Crystals of space group P3m1: lattice parameter a, density and formation energy

The calculations used LDA as implemented in SIESTA. They were carried out for 12 crystals of space group P3m1. The table gives the resulting lattice parameter a, density and formation energy. The column of mean atomic mass was not calculated. It is derived from each formula.

```json
[
  {"crystal": "Mg2AsBr", "a (Å)": 4.25, "density (g/cm³)": 3.3, "formation energy (eV/atom)": -0.8919, "mean atomic mass (u)": 51},
  {"crystal": "Al2Ga5InS8", "a (Å)": 3.57, "density (g/cm³)": 3.8, "formation energy (eV/atom)": -0.8680, "mean atomic mass (u)": 48},
  {"crystal": "Zn4As2S", "a (Å)": 4.06, "density (g/cm³)": 4.8, "formation energy (eV/atom)": -0.0248, "mean atomic mass (u)": 63},
  {"crystal": "CaMg2BiAs", "a (Å)": 4.50, "density (g/cm³)": 4.9, "formation energy (eV/atom)": -0.7752, "mean atomic mass (u)": 75},
  {"crystal": "MgZn3O4", "a (Å)": 3.23, "density (g/cm³)": 5.1, "formation energy (eV/atom)": -2.0811, "mean atomic mass (u)": 36},
  {"crystal": "Zn5HgTe3S3", "a (Å)": 4.09, "density (g/cm³)": 5.7, "formation energy (eV/atom)": -0.4085, "mean atomic mass (u)": 84},
  {"crystal": "AlGe2SbTe5", "a (Å)": 4.15, "density (g/cm³)": 6.3, "formation energy (eV/atom)": -0.1846, "mean atomic mass (u)": 104},
  {"crystal": "Nb3VC2", "a (Å)": 3.05, "density (g/cm³)": 7.6, "formation energy (eV/atom)": -0.5069, "mean atomic mass (u)": 59},
  {"crystal": "VPbCO", "a (Å)": 3.21, "density (g/cm³)": 7.8, "formation energy (eV/atom)": -0.5294, "mean atomic mass (u)": 72},
  {"crystal": "TaBrN", "a (Å)": 3.22, "density (g/cm³)": 9.3, "formation energy (eV/atom)": -0.9408, "mean atomic mass (u)": 92},
  {"crystal": "Ni2AgAuPd2Sn2", "a (Å)": 3.93, "density (g/cm³)": 10.5, "formation energy (eV/atom)": 0.0861, "mean atomic mass (u)": 109},
  {"crystal": "Hf3Ta3Ge2C4", "a (Å)": 3.33, "density (g/cm³)": 10.6, "formation energy (eV/atom)": -0.0017, "mean atomic mass (u)": 106}
]
```

The formation energy ranges from -2.0811 eV/atom for MgZn3O4 to 0.0861 eV/atom for Ni2AgAuPd2Sn2. The formation energy and the mean atomic mass tend to rise together. This holds for most, though not necessarily all, entries. Nb3VC2 and TaBrN go against this tendency. Nb3VC2 has the higher formation energy, -0.5069 eV/atom against -0.9408 eV/atom. Yet its mean atomic mass is lower, 59 u against 92 u. Taken together, the 3 crystals that contain magnesium average -1.2494 eV/atom in formation energy. The remaining crystals average -0.3754 eV/atom. Limitation: the calculations say nothing about whether the crystals can be made. Some exist only on paper.